# Films with (010) faces and their computed ionisation energy, minimum direct gap and electron affinity

We calculated ionisation energy, minimum direct gap and electron affinity for 8 films with (010) faces. The method was PBEsol+D3, and the program was GPAW. These calculations start from structures already relaxed with PBEsol.

| crystal | crystal structure | film | ionisation energy (eV) | minimum direct gap (eV) | electron affinity (eV) |
|---|---|---|---|---|---|
| SnSiO4(010) | P2_1/c | 6.8 Å | 7.7 | 1.89 | 5.830 |
| SiGeO4(010) | Cmmm | 12.3 Å | 7.8 | 2.36 | 5.465 |
| ZnGeN2(010) | Pna2_1 | 9.6 Å | 6.1 | 1.70 | 4.442 |
| MgCd3Se2S2(010) | Cm | 8.4 Å | 6.1 | 1.86 | 4.229 |
| AlGaAsP(010) | Pmc2_1 | 20.4 Å | 5.2 | 1.18 | 4.222 |
| Al2BAs3(010) | – | 11 Å, As at the surface | 4.6 | 0.74 | 4.110 |
| AlGaInAs3(010) | Imm2 | 8.2 Å | 5.0 | 1.17 | 4.103 |
| Ga5As3P2(010) | Cm | 3.9 Å | 5.4 | 1.79 | 3.743 |

As a tendency, a larger electron affinity goes with a higher ionisation energy. Al2BAs3(010) and Ga5As3P2(010) go against the tendency. The electron affinity is larger for Al2BAs3(010), at 4.110 eV against 3.743 eV. Its ionisation energy is still lower, at 4.6 eV against 5.4 eV. For the electron affinity, Ga5As3P2(010) marks the low end of the table and SnSiO4(010) the high end.